The data set covers 7 calcium-doped crystals. For each crystal it gives change in volume per atom, substitution energy and distance to the site's neighbours, calculated with MACE-MPA-0 using MACE 0.3.16.

```
crystal   crystal structure                      defect  change in volume (%)  substitution energy (eV)  mean distance to neighbours (Å)
BaAu5                P6/mmm  Ca-doped, cell of 36 atoms                  -1.3                       0.2                             3.55
BaNi2P4              I4/mmm  Ca-doped, cell of 28 atoms                  -1.4                       0.8                             3.53
LaAgPb5              P4/mmm  Ca-doped, cell of 28 atoms                   0.0                       0.4                             3.52
BaSi2                P6/mmm  Ca-doped, cell of 36 atoms                  -1.3                       0.2                             3.39
LaSb              rock salt  Ca-doped, cell of 32 atoms                  -0.2                       1.1                             3.30
YP5                  P2_1/m  Ca-doped, cell of 36 atoms                   0.5                       1.1                             3.03
LaY2ScO6                 R3  Ca-doped, cell of 30 atoms                   0.7                       2.4                             2.36
```

For the 3 crystals that contain barium, the substitution energy averages 0.4 eV. For all others it averages 1.2 eV. Crystals with a larger distance to the site's neighbours mostly have a lower substitution energy. Ca-doped BaNi2P4 and Ca-doped BaSi2 run against this tendency. The distance to the site's neighbours of Ca-doped BaNi2P4 is larger, at 3.53 Å against 3.39 Å. Yet its substitution energy is higher, at 0.8 eV against 0.2 eV. Defect energies use the pure elements as the reference for exchanged atoms. Every defect is neutral.